Surface energy, ionisation energy, minimum direct gap and electron affinity for films that contain arsenic

Listed: 8 films that contain arsenic, with their surface energy, ionisation energy, minimum direct gap and electron affinity from PBEsol calculations in Quantum ESPRESSO.

| crystal | crystal structure | film | surface energy (J/m²) | ionisation energy (eV) | minimum direct gap (eV) | electron affinity (eV) |
|---|---|---|---|---|---|---|
| Ga3As2N(100) | Imm2 | 3.7 Å | 0.50 | 5.5 | 2.087 | 3.603 |
| AlGa3As3P(11-20) | R3m | 4.0 Å | 0.61 | 5.4 | 1.828 | 3.767 |
| Ga5As2P3(100) | C2 | 17.5 Å | 1.14 | 4.9 | 1.156 | 3.947 |
| Ga3As2P(010) | Imm2 | 11.8 Å | 0.69 | 5.0 | 1.291 | 4.106 |
| GaIn3As2P2(010) | Cm | 10.4 Å | 0.63 | 5.0 | 0.965 | 4.178 |
| AlBBiAs(11-20) | R3m | 7.9 Å | 0.75 | 4.7 | 0.731 | 4.264 |
| Al4AsP3(11-20) | R3m | 7.8 Å | 0.92 | 5.7 | 1.451 | 4.452 |
| In2SbAs(010) | Cm | 6.7 Å | 0.51 | 4.7 | 0.527 | 4.527 |

Electron affinity and minimum direct gap mostly run opposite: a larger electron affinity usually means a smaller minimum direct gap. An exception: the electron affinity of Al4AsP3(11-20) is larger than that of Ga5As2P3(100) (4.452 eV against 3.947 eV), but its minimum direct gap is larger (1.451 eV against 1.156 eV).